## Bulk modulus, Young's modulus and minimum optical phonon frequency of crystals that contain copper

The table below lists the bulk modulus, Young's modulus and minimum optical phonon frequency of 9 crystals that contain copper, calculated with MACE-MPA-0 in MACE 0.3.16.

| crystal | structure | bulk modulus (GPa) | Young's modulus (GPa) | min. optical phonon at Γ (cm⁻¹) |
|---|---|---|---|---|
| Sr2Tl2CuO6 | Cmce | 71 | 98.6 | -55 |
| CuPtSn2 | Pnnm | 98 | 88.8 | 44 |
| Cu5Mo | R-3c | 165 | 126.4 | 66 |
| In2CuGeO6 | P-6m2 | 147 | 101.5 | 68 |
| ZrCrCu6 | Pmm2 | 132 | 111.8 | 100 |
| YNiCu | Imma | 95 | 88.1 | 79 |
| Zn2CdCuO4 | P3m1 | 113 | 66.8 | 38 |
| CdCu3Sn2O8 | Imm2 | 105 | 88.5 | 40 |
| YCu2PS2 | I4/mmm | 61 | 46.1 | 30 |

Of all entries, Cu5Mo shows the highest Young's modulus, 126.4 GPa, and YCu2PS2 the lowest, 46.1 GPa. The bulk modulus tends to be higher where the Young's modulus is higher, although the trend is not strict. An exception is Sr2Tl2CuO6: its Young's modulus (98.6 GPa) is higher than that of Zn2CdCuO4 (66.8 GPa), yet its bulk modulus (71 GPa) is lower than that of Zn2CdCuO4 (113 GPa).

As is customary, an imaginary phonon frequency is given in the table as a negative value, which signals that the structure is not stable in its present form.